Listed below are the work function and density of states near the Fermi level of 12 films with (001) faces. All values were obtained from RPBE calculations in VASP 6.6.1. All crystal structures were relaxed beforehand with PBEsol.

| crystal | crystal structure | film | work function (eV) | DOS within 0.2 eV of the Fermi level (states/eV per atom) |
|---|---|---|---|---|
| Co(001) | fcc | 13.8 Å | 4.4 | 1.13 |
| Co2Cu2Ag(001) | C2/m | 4.3 Å | 4.0 | 0.85 |
| Ti2Si3Ge(001) | P2/c | 8.6 Å | 3.7 | 0.67 |
| MnSe(001) | rock salt | 13.1 Å | 3.8 | 0.61 |
| RuO2(001) | rutile | 7.7 Å | 4.1 | 0.49 |
| CaSi(001) | Cmcm | 7.7 Å | 3.4 | 0.49 |
| AuSn4(001) | Ccce | 13.0 Å | 4.1 | 0.47 |
| In4Au(001) | Ccce | 12.8 Å | 3.8 | 0.45 |
| CuAsS(001) | Pnma | 10.7 Å | 4.7 | 0.43 |
| AlGa3Au4(001) | – | 13 Å, Al at the surface | 4.2 | 0.34 |
| GaAu(001) | – | 13 Å, Ga at the surface | 4.1 | 0.34 |
| ZnGa3Au4(001) | – | 13 Å, Zn at the surface | 4.0 | 0.29 |

CuAsS(001) has the largest work function of all entries, 4.7 eV, while CaSi(001) has the smallest work function, 3.4 eV. The work function and the density of states near the Fermi level show no systematic relation here.